## Calculated volume per atom and density for crystals of space group P4/mmm

For 8 crystals of space group P4/mmm we calculated the volume per atom and density with PET-OMat-S in UPET, and the table collects those values. The mean atomic mass column is just worked out from the formula of each crystal.

\begin{tabular}{lrrr}
\hline
crystal & mean atomic mass (u) & volume per atom (Å³) & density (g/cm³) \\
\hline
Y2AlFeO6 & 35.66 & 10.53 & 5.624 \\
FeCo6Ni7 & 58.59 & 11.06 & 8.800 \\
Fe2NiCu & 58.48 & 11.52 & 8.428 \\
Co3Pt2W5 & 148.62 & 14.15 & 17.443 \\
Ca2TaBiO6 & 56.61 & 15.28 & 6.150 \\
Ta2RuW & 161.70 & 16.53 & 16.245 \\
CdPt5As & 166.10 & 16.79 & 16.430 \\
RbKIBr & 82.84 & 45.30 & 3.037 \\
\hline
\end{tabular}

The volume per atom spans from 10.53 Å³ for Y2AlFeO6 up to 45.30 Å³ for RbKIBr. There's a tendency here. Where the volume per atom is larger, the mean atomic mass is usually higher as well. Against the trend, Ca2TaBiO6 has a larger volume per atom than FeCo6Ni7, 15.28 Å³ against 11.06 Å³, and a mean atomic mass that is lower, 56.61 u against 58.59 u. For the volume per atom, the 3 crystals that contain iron give a mean of 11.04 Å³, and all the others a mean of 21.61 Å³.